We start from a table of 17 crystals that contain boron. The columns give the elastic constant C11 and transverse speed of sound, which were obtained from PBE calculations run in VASP 6.6.1.

| crystal | structure | C11 (GPa) | transverse speed of sound (km/s) |
|---|---|---|---|
| Al2BAs3 | P3m1 | 135 | 3.453 |
| BAs | zinc blende | 266 | 4.950 |
| InBPN | P3m1 | 233 | 3.833 |
| CaB6 | Pm-3m | 430 | 5.901 |
| Sc3InB | Pm-3m | 161 | 3.619 |
| AlBAs2 | P-4m2 | 176 | 3.818 |
| ZrB2 | P6/mmm | 565 | 6.188 |
| GaBP2 | P-4m2 | 223 | 4.695 |
| HfB2 | P6/mmm | 598 | 4.671 |
| GaBPN | P3m1 | 335 | 5.191 |
| AlBN2 | P-4m2 | 545 | 7.296 |
| AlBP2 | P-4m2 | 216 | 5.412 |
| GaBP2 | R3m | 200 | 4.542 |
| InBSbP | R3m | 131 | 2.927 |
| ZrB | rock salt | 361 | 3.810 |
| SrB6 | Pm-3m | 414 | 5.685 |
| NiB | CsCl type | 339 | 2.972 |

Of all the crystals listed, AlBN2 has the highest transverse speed of sound, 7.296 km/s, while InBSbP has the lowest, 2.927 km/s. There is a clear tendency here: where the transverse speed of sound is higher, the elastic constant C11 is usually higher too. A departure from this is found for AlBP2 and ZrB. Although the transverse speed of sound of AlBP2 is higher (5.412 km/s versus 3.810 km/s), its elastic constant C11 is lower (216 GPa versus 361 GPa). The 3 crystals that contain indium have a mean transverse speed of sound of 3.460 km/s. For the others, the mean is 4.899 km/s.